Table of effective hole mass, effective electron mass and minimum direct gap for crystals that contain zinc

Calculations with revTPSS in VASP gave the effective hole mass, effective electron mass and minimum direct gap of 7 crystals that contain zinc. The table shows the results. The geometries come from an earlier relaxation with PBEsol. Unlike the other columns, the mean atomic mass is not computed. It is fixed by the formula.

| crystal | hole mass (mₑ) | electron mass (mₑ) | minimum direct gap (eV) | mean atomic mass (u) |
|---|---|---|---|---|
| ZnHgS2 (P6_3mc) | 0.2 | 0.08 | 0.59 | 82.5 |
| ZnCd3SeS3 (R3m) | 0.3 | 0.13 | 1.27 | 72.2 |
| Zn2SeS (Cm) | 0.4 | 0.15 | 1.88 | 60.4 |
| Mg3Zn2Se2S3 (R3m) | 0.4 | 0.18 | 2.27 | 45.8 |
| ZnGeP2 (I-42d) | 0.2 | 0.34 | 1.30 | 50.0 |
| ZnBeS2 (P6_3mc) | 0.6 | 0.40 | 3.43 | 34.6 |
| Zn2Pb3Se2S3 (R3m) | 0.7 | 0.55 | 1.11 | 100.6 |

The minimum direct gap and the mean atomic mass tend to move in opposite directions. A larger minimum direct gap usually goes with a lower mean atomic mass. Zn2SeS and ZnGeP2 go against this trend. Zn2SeS has the larger minimum direct gap of the two, 1.88 eV against 1.30 eV. Yet its mean atomic mass is higher: 60.4 u against 50.0 u. Of all crystals here, ZnBeS2 has the largest minimum direct gap, with 3.43 eV. At the other end is ZnHgS2, with 0.59 eV.